# Basal-plane thermal expansion coefficient at 300 K and bulk modulus of crystals of space group P6/mmm from calculation

The table below gives the basal-plane thermal expansion coefficient at 300 K and bulk modulus for 13 crystals of space group P6/mmm. All values were obtained from PBEsol calculations carried out in VASP 6.6.1.

```
crystal  basal-plane thermal expansion coefficient at 300 K (×10⁻⁶/K)  bulk modulus (GPa)
CaHg2                                                           11.82                46.3
CaPt5                                                            7.30               193.2
MgB2                                                             5.68               152.8
AlB2                                                             5.73               191.4
NaHg2                                                           21.40                33.3
Ti                                                              10.70               119.6
LuB2                                                             5.06               188.0
TaGa2                                                           10.15               149.0
VB2                                                              3.42               299.2
TiB2                                                             3.50               265.6
CaZn5                                                           23.66                73.0
InNi                                                            11.03               118.8
LaGa2                                                           12.71                74.0
```

- With a bulk modulus of 299.2 GPa, VB2 stands at the upper end of the range, while NaHg2, at 33.3 GPa, marks the lower end.
- A higher bulk modulus is, for most of the crystals, accompanied by a smaller basal-plane thermal expansion coefficient at 300 K.
- Comparing CaPt5 and MgB2 shows a deviation from this behaviour, since CaPt5 combines a higher bulk modulus (193.2 GPa against 152.8 GPa) with a basal-plane thermal expansion coefficient at 300 K that is larger (7.30 ×10⁻⁶/K against 5.68 ×10⁻⁶/K).
- For the 5 crystals that contain boron, we obtain a mean bulk modulus of 219.4 GPa, while the rest average 100.9 GPa.
- Although the bulk modulus is almost identical for CaZn5 (73.0 GPa) and LaGa2 (74.0 GPa), the basal-plane thermal expansion coefficient at 300 K differs markedly, at 23.66 ×10⁻⁶/K and 12.71 ×10⁻⁶/K, respectively.